For 8 crystals of three elements we calculated the densities with r2SCAN+SOC in the unnamed code, and the table collects those values. The mean atomic mass column is just worked out from the formula of each crystal.

```
crystal          structure  mean atomic mass (u)  density (g/cm³)
AgInTe2              I-42d                 119.5             5.82
LuOs2B2             I4/mmm                 115.4            14.75
CaPd2Ge2            I4/mmm                  79.6             7.04
SrCo2As2            I4/mmm                  71.1             6.50
BaZrO3    cubic perovskite                  55.3             6.17
KTaO3     cubic perovskite                  53.6             7.02
BaTiO3                P4mm                  46.6             5.97
HfSiO4            I4_1/amd                  45.1             6.95
```

For mean atomic mass and density, there's no clear pattern across the table. For density, the two ends are LuOs2B2 at 14.75 g/cm³ and AgInTe2 at 5.82 g/cm³.